For 9 crystals of space group P31m, the band gaps were calculated with WC using SIESTA and are given below. The structures used here had been relaxed with PBEsol in a previous step. Unlike the other columns, the mean atomic mass requires no calculation beyond the formula.

```
crystal      mean atomic mass (u)  band gap (eV)
Pt6Si2Ge                      144          0.000
Al3GaIn2P6                     47          1.438
Al3Ga2InP6                     43          1.454
SiGe5C6                        39          0.700
ZrTa2Si9C12                    35          0.000
Zr2TaSi9C12                    32          0.000
GeSiC2                         31          0.796
Al5GaN6                        24          3.844
Si5GeC6                        24          0.568
```

A plot of the mean atomic mass against the band gap would show no clear trend for this set. The 6 crystals that contain silicon have a mean band gap of 0.344 eV. For the others, the mean is 2.245 eV.